Here we look at 12 crystals of space group Pmmm. For each one, the lattice parameter a, minimum optical phonon frequency, maximum zone-centre phonon frequency without LO shift and density were calculated with LDA, using CP2K.

```
crystal     a (Å)  min. optical phonon at Γ (cm⁻¹)  max. phonon at Γ, no LO shift (cm⁻¹)  density (g/cm³)
Sn3Sb      4.2058                               18                                127.59             7.27
AlGaCu     2.8682                               59                                339.36             5.73
CsKCa2As2  4.0306                               10                                214.64             3.11
GaCdCu     2.7694                               53                                246.65             7.87
Hg3SiTe    3.0928                               27                                276.89            10.48
Pb4TeSe2S  4.2568                              -53                                179.53             8.62
ZrAlB4     3.0720                              157                                959.11             4.93
Sc3AlN4    3.0630                              130                                699.37             4.41
Ti3MoSi4   3.4530                               50                                413.73             5.28
Mg3ZnF8    3.0859                               64                                531.87             3.70
Sn4TeSe2S  4.1854                              -86                                168.70             6.30
Cd3SiTe    3.0304                               15                                274.48             6.82
```

The minimum optical phonon frequency ranges from -86 cm⁻¹ for Sn4TeSe2S up to 157 cm⁻¹ for ZrAlB4. As a rule, crystals with a higher maximum zone-centre phonon frequency without LO shift also have a higher minimum optical phonon frequency, though there are exceptions.

Compare CsKCa2As2 with Sn3Sb. Although CsKCa2As2 has the higher maximum zone-centre phonon frequency without LO shift of the two (214.64 cm⁻¹ and 127.59 cm⁻¹), its minimum optical phonon frequency of 10 cm⁻¹ is lower than the 18 cm⁻¹ of Sn3Sb. Averaged over the 3 crystals that contain aluminium, the minimum optical phonon frequency is 115 cm⁻¹, compared with 11 cm⁻¹ for the remaining crystals.

If you spot a negative frequency among the phonons below, do not treat it as an ordinary number. It marks an imaginary frequency, which shows that this arrangement of atoms is not stable.